## Table of defect formation energy and gap between filled and empty levels for point defects in crystals that contain oxygen

Listed below are 9 point defects in crystals that contain oxygen together with their defect formation energy and gap between filled and empty levels. All values were calculated with PBE using Quantum ESPRESSO.

| crystal | crystal structure | defect | defect formation energy (eV) | gap between filled and empty levels (eV) |
|---|---|---|---|---|
| MgO | wurtzite | Mg vacancy, +2.25% biaxial strain in the (0001) plane, cell of 35 atoms | 3.13 | 0.00 |
| Hf2TiVO8 | P2/m | V-on-Hf antisite, cell of 24 atoms | 3.60 | 0.05 |
| GeSn3O8 | Immm | O vacancy (site 3 of 3), cell of 23 atoms | 3.68 | 0.58 |
| MgZnO2 | P3m1 | Cu interstitial, cell of 37 atoms | 3.90 | 0.00 |
| CaH2O2 | – | O vacancy, sheet, cell of 34 atoms | 4.00 | 3.11 |
| SiO2 | P6_322 | O vacancy (site 1 of 2), cell of 35 atoms | 5.06 | 5.29 |
| La2AlFeO6 | R-3 | Al vacancy, cell of 39 atoms | 6.17 | 0.40 |
| BaZrO3 | P4/mmm | O vacancy (site 2 of 2), +1.5% biaxial strain in the (001) plane, cell of 29 atoms | 6.49 | 0.06 |
| Mg5ZnO6 | C2/m | Mg vacancy (site 2 of 3), cell of 35 atoms | 7.46 | 0.00 |

Between gap between filled and empty levels and defect formation energy, no clear connection can be made out for these crystals.